Calculated values of defect formation energy, outward shift of the neighbours and maximum shift of a host atom are given below for 9 point defects in crystals that contain selenium. All were obtained with r2SCAN+D3(BJ) using VASP 6.6.1.

| crystal | crystal structure | defect | defect formation energy (eV) | mean outward shift of neighbours (Å) | max. shift of a host atom (Å) |
|---|---|---|---|---|---|
| Mo2TeSeS2 | P3m1 | Se vacancy, cell of 23 atoms | 3.24 | -0.02 | 0.037 |
| W4SeS7 | Cm | S vacancy (site 3 of 7), cell of 23 atoms | 3.60 | -0.04 | 0.049 |
| NbMoSe2S2 | P3m1 | S-on-Mo antisite, cell of 24 atoms | 5.86 | 0.09 | 0.124 |
| Sb2Se3 | Pnma | Se vacancy (2-fold site), cell of 39 atoms | 1.37 | -0.18 | 0.190 |
| Hf2Se3S | P3m1 | S vacancy, cell of 23 atoms | 4.76 | 0.08 | 0.078 |
| TiSn2Se6 | C2/m | Sn vacancy, cell of 26 atoms | 2.78 | 0.07 | 1.228 |
| SiSe2 | P2_1/c | Si vacancy (site 2 of 2), cell of 23 atoms | 2.25 | -0.18 | 1.279 |
| As2Se3 | C2/m | Se vacancy (site 1 of 3), cell of 29 atoms | 1.19 | -0.16 | 0.630 |
| ZrSnSeS3 | P3m1 | S vacancy (site 2 of 3), cell of 23 atoms | 2.07 | 0.02 | 0.673 |

The highest defect formation energy in the table is found for the S-on-Mo antisite in NbMoSe2S2 (5.86 eV), the lowest for the Se vacancy in As2Se3 (1.19 eV). The defect formation energy is mostly higher where the outward shift of the neighbours is larger. This tendency is not followed by the Sn vacancy in TiSn2Se6 and the S vacancy in W4SeS7. Although the Sn vacancy in TiSn2Se6 has the larger outward shift of the neighbours (0.07 Å against -0.04 Å), its defect formation energy is lower (2.78 eV against 3.60 eV). When the 5 crystals that contain sulfur are taken separately, their mean defect formation energy is 3.91 eV, against 1.90 eV for all others. For the defect energies, neutral defects and exchange of atoms with the pure elements are assumed.